Computed density of states near the Fermi level and defect formation energy in point defects in crystals that contain nickel

Each of the 9 point defects in crystals that contain nickel below was calculated with r2SCAN in VASP, and the table gives the resulting density of states near the Fermi level and defect formation energy.

| crystal | crystal structure | defect | DOS within 0.4 eV of the Fermi level (states/eV per atom) | defect formation energy (eV) |
|---|---|---|---|---|
| SrNi2Ge | P6_3/mmc | Ge-on-Ni antisite, cell of 32 atoms | 0.558 | 0.235 |
| NaLaNi4Si2 | P-6m2 | La interstitial, cell of 33 atoms | 0.591 | -1.874 |
| Nb2Al3Ni | P6_3/mmc | Al-on-Nb antisite, cell of 36 atoms | 0.482 | 1.558 |
| Hf2Ni2Si3 | Cmcm | Ni interstitial, cell of 29 atoms | 0.370 | 1.602 |
| ZrNi3 | P6_3/mmc | Ni vacancy, cell of 23 atoms | 0.378 | 1.624 |
| VCoNiSi3 | R3m | Si-on-Co antisite (next to 7 Si and 1 V), cell of 36 atoms | 0.474 | 2.717 |
| LiNiP2O7 | C2 | P vacancy, cell of 32 atoms | 0.210 | 11.007 |
| Ni | R-3m | H interstitial, cell of 28 atoms | 1.183 | 0.183 |
| Ni4CuAuSn2 | R-3m | Au-on-Ni antisite (next to 1 Au, 3 Cu, 6 Ni and 4 Sn), cell of 32 atoms | 0.465 | 0.789 |

- No crystal here has a density of states near the Fermi level above that of the H interstitial in Ni, which is 1.183 states/eV per atom, and none has one below that of the P vacancy in LiNiP2O7, which is 0.210 states/eV per atom.
- As a tendency, the crystals with the higher densities of states near the Fermi level are those with the lower defect formation energies, with some exceptions.
- One case against the tendency: the Si-on-Co antisite in VCoNiSi3 has a density of states near the Fermi level of 0.474 states/eV per atom and the Ni interstitial in Hf2Ni2Si3 one of 0.370 states/eV per atom, but the defect formation energy of the Si-on-Co antisite in VCoNiSi3 (2.717 eV) is higher than that of the Ni interstitial in Hf2Ni2Si3 (1.602 eV).

Defect energies are given for neutral defects, with atoms exchanged with the pure elements.